## Density of states near the Fermi level and degree of spin polarisation near the Fermi level of crystals that contain cobalt

We calculated the density of states near the Fermi level and degree of spin polarisation near the Fermi level of 18 crystals that contain cobalt with LDA in SIESTA 5.4.2. The table gives the values. Structural relaxation had been carried out earlier with r2SCAN, and the relaxed structures were used as given.

```
crystal        structure  DOS within 0.2 eV of the Fermi level (states/eV per atom)  degree of spin polarisation (%)
HfCoIrSi2           Cmme                                                        0.5                             2.19
CoPtMo2             P3m1                                                        1.1                             6.21
TaAlCo2          Heusler                                                        0.9                             8.14
HfCoPtSi2           Cmme                                                        0.6                             9.06
NbCo6Mo           P4/mmm                                                        1.2                            13.22
CoCu2Sn          Heusler                                                        0.9                            44.46
MnCoAuGe           F-43m                                                        1.0                            48.28
CoCu2SnSe4         I-42m                                                        0.6                            62.17
Co6NiPt             Pmm2                                                        1.0                            62.25
FeCo4Ni4          I4/mmm                                                        1.1                            66.11
Co6NiPd             Pmm2                                                        1.0                            68.63
CoCu3           P6_3/mmc                                                        1.2                            71.58
AlCoAg      half-Heusler                                                        1.8                            72.05
CoPd3           P6_3/mmc                                                        1.5                            75.08
Mn2AlCo4Ge        P4/mmm                                                        0.4                            92.44
HfCoCu2Se4         I-42m                                                        0.6                            97.39
CsCoCl3         P6_3/mmc                                                        1.0                            99.87
ZrCoF6             Fm-3m                                                        0.9                           100.00
```

The degree of spin polarisation near the Fermi level ranged from 2.19 % for HfCoIrSi2 to 100.00 % for ZrCoF6, so these two crystals had the lowest and the highest degree of spin polarisation near the Fermi level in the set. The values did not reveal any clear link between the density of states near the Fermi level and the degree of spin polarisation near the Fermi level. A mean degree of spin polarisation near the Fermi level of 25.84 % was found for the 3 crystals that contain platinum, and one of 61.44 % for all others.